For 10 crystals that contain aluminium, the elastic constant C13, elastic constant C33 and elastic constant C44 were calculated with optPBE-vdW using VASP and are given below.

| crystal | C13 (GPa) | C33 (GPa) | C44 (GPa) |
|---|---|---|---|
| MnAl2 (P4/mmm) | 41.0 | 287.15 | 68.3 |
| AlAuTe2 (I-42d) | 40.7 | 60.23 | 23.4 |
| Zn2AlAuTe4 (I-42m) | 36.4 | 60.14 | 26.2 |
| NaAlTe2 (I-42d) | 20.9 | 19.71 | 13.0 |
| ZnAlSbSe (R3m) | 26.2 | 98.13 | 23.6 |
| Mn2Al (I4/mmm) | 159.6 | 271.28 | 171.8 |
| Zn2AlAgTe4 (I-42m) | 34.3 | 56.64 | 24.8 |
| ZnAlPSe (R3m) | 35.3 | 133.94 | 31.9 |
| NaZn2AlTe4 (I-42m) | 29.3 | 42.32 | 15.3 |
| ZnAlSeN (R3m) | 52.7 | 217.03 | 35.4 |

The elastic constant C13 and the elastic constant C44 tend to rise together: a higher elastic constant C13 usually comes with a higher elastic constant C44. The tendency fails for AlAuTe2 and Zn2AlAgTe4. Although AlAuTe2 has the higher elastic constant C13, 40.7 GPa against 34.3 GPa, its elastic constant C44 of 23.4 GPa is lower than the 24.8 GPa of Zn2AlAgTe4. Of the crystals listed, Mn2Al has the highest elastic constant C13 (159.6 GPa) and NaAlTe2 the lowest (20.9 GPa).